Listed below are 14 films with (001) faces together with their surface energy, density of states near the Fermi level and work function, each obtained from a PBE calculation in GPAW.

| crystal | crystal structure | film | surface energy (J/m²) | DOS within 0.2 eV of the Fermi level (states/eV per atom) | work function (eV) |
|---|---|---|---|---|---|
| Ge3Sn4(001) | C2/m | 6.2 Å | 0.254 | 0.35 | 4.06 |
| Ge(001) | Pm-3m | 16.3 Å | 0.370 | 0.47 | 4.21 |
| CuS(001) | Cmcm | 21.9 Å | 0.556 | 0.25 | 3.74 |
| LaC2(001) | I4/mmm | 13.1 Å | 0.785 | 0.35 | 3.95 |
| CoNiSiGe(001) | P2_1 | 13.8 Å | 0.947 | 0.50 | 4.49 |
| Ni3Cu2Sn2(001) | C2/m | 4.8 Å | 1.129 | 0.80 | 4.31 |
| AlCu5(001) | P2/m | 6.3 Å | 1.309 | 0.34 | 4.80 |
| HfN(001) | rock salt | 15.9 Å | 1.508 | 0.33 | 2.29 |
| ZrSi(001) | Cmcm | 9.4 Å | 1.763 | 0.33 | 3.57 |
| ZrNi(001) | Cmcm | 12.2 Å | 1.879 | 0.85 | 3.86 |
| RhO2(001) | rutile | 7.8 Å | 1.915 | 0.91 | 5.45 |
| Rh(001) | fcc | 17.2 Å | 2.332 | 1.49 | 5.06 |
| Hf2Cd(001) | I4/mmm | 20.6 Å | 2.521 | 1.01 | 4.17 |
| MnFe2Co2(001) | C2/m | 9.1 Å | 2.535 | 1.03 | 4.28 |

At 1.49 states/eV per atom, the density of states near the Fermi level of Rh(001) exceeds that of every other entry, and at 0.25 states/eV per atom, the density of states near the Fermi level of CuS(001) is below all the rest. On balance, a higher surface energy goes with a higher density of states near the Fermi level in this set.

One departure from the trend involves HfN(001) and Ge(001). The surface energy is 1.508 J/m² for HfN(001) and 0.370 J/m² for Ge(001), whereas the density of states near the Fermi level is 0.33 states/eV per atom and 0.47 states/eV per atom respectively, so the density of states near the Fermi level of HfN(001) is lower despite its higher surface energy. Another exception is found in ZrSi(001) and CoNiSiGe(001). Although ZrSi(001) has the higher surface energy, at 1.763 J/m² compared with 0.947 J/m², its density of states near the Fermi level is lower, being 0.33 states/eV per atom against 0.50 states/eV per atom for CoNiSiGe(001).